# Crystals of space group P2/m compared by Young's modulus, minimum optical phonon frequency and bulk modulus

For this exercise we calculated the Young's modulus, minimum optical phonon frequency and bulk modulus of 13 crystals of space group P2/m with MACE-MPA-0, using MACE, and collected the results in the table.

| crystal | Young's modulus (GPa) | min. optical phonon at Γ (cm⁻¹) | bulk modulus (GPa) |
|---|---|---|---|
| Zr2HfSnTe8 | 19 | 25.92 | 10 |
| Zr2TiSnTe8 | 20 | 22.42 | 11 |
| HfWTe2Se2 | 42 | -46.79 | 26 |
| Li4FeCuO4 | 107 | 96.64 | 76 |
| IrMoTe2Se2 | 111 | 56.20 | 96 |
| CaEuMn4P4 | 111 | 93.45 | 71 |
| LaScO3 | 113 | -116.37 | 103 |
| AlCu5 | 116 | 81.25 | 128 |
| AgW3 | 181 | 48.49 | 229 |
| TiNbNi2Si4 | 186 | 105.80 | 167 |
| TaNb7N8 | 214 | -58.22 | 287 |
| Ta2W2CN | 248 | 73.75 | 277 |
| Ru5Si2Ge | 274 | 77.52 | 276 |

The Young's modulus is highest for Ru5Si2Ge, at 274 GPa, and lowest for Zr2HfSnTe8, at 19 GPa. In most cases, the crystal with the higher Young's modulus also has the higher bulk modulus. A counterexample is found in Ru5Si2Ge and TaNb7N8: 274 GPa against 214 GPa in Young's modulus, so Ru5Si2Ge has the higher Young's modulus, but 276 GPa against 287 GPa in bulk modulus, so its bulk modulus is lower. Split the table into the 4 crystals that contain tellurium and the rest. The mean Young's modulus is 48 GPa in the first group and 172 GPa in the second.

Before using a structure, check its phonon table. Any negative frequency there is an imaginary frequency, so the structure would not be stable in the form shown. Calculations of this kind do not tell us whether all of these crystals can be made, and some of them exist only on paper.